## Calculated surface energy, density of states near the Fermi level, mean nearest-neighbour distance and band gap of films that contain titanium

The following table contains calculated values of surface energy, density of states near the Fermi level, mean nearest-neighbour distance and band gap for 9 films that contain titanium. The calculations were carried out in the unnamed code with r2SCAN+rVV10.

```
crystal,crystal structure,film,surface energy (J/m²),DOS within 0.2 eV of the Fermi level (states/eV per atom),mean nearest-neighbour distance (Å),band gap (eV)
Hf2TiC3(001),I4/mmm,13.5 Å,2.00,0.13,2.1888,0.00
Ti2BC(100),P2_1/m,13.1 Å,1.98,0.28,2.0112,0.00
ZrHfTiN3(010),Imm2,6.7 Å,1.81,0.32,2.1522,0.00
HfTiSi2Ge2(110),F222,10.7 Å,2.16,0.42,2.5535,0.00
ZrTi5N6(100),C2/m,12.8 Å,2.05,0.43,2.0858,0.00
Ti2CoNi2Si4(11-20),P3m1,5.8 Å,2.38,0.55,2.2879,0.00
TiSi(010),Cmmm,16.8 Å,1.43,0.59,2.6343,0.00
Ti3Al2Mo(10-10),P-3m1,11.6 Å,2.63,0.65,2.6682,0.00
Ti2In5(100),P4/mbm,14.9 Å,1.45,0.82,2.9120,0.00
```

In general, the mean nearest-neighbour distance tends to be larger where the density of states near the Fermi level is higher. This is a tendency, not a strict rule. An exception to this tendency is formed by ZrTi5N6(100) and Hf2TiC3(001). The density of states near the Fermi level of ZrTi5N6(100) is higher (0.43 states/eV per atom against 0.13 states/eV per atom), yet its mean nearest-neighbour distance (2.0858 Å) is smaller than that of Hf2TiC3(001) (2.1888 Å). Of all crystals in the table, Ti2In5(100) has the largest mean nearest-neighbour distance, 2.9120 Å, while Ti2BC(100) has the smallest mean nearest-neighbour distance, 2.0112 Å.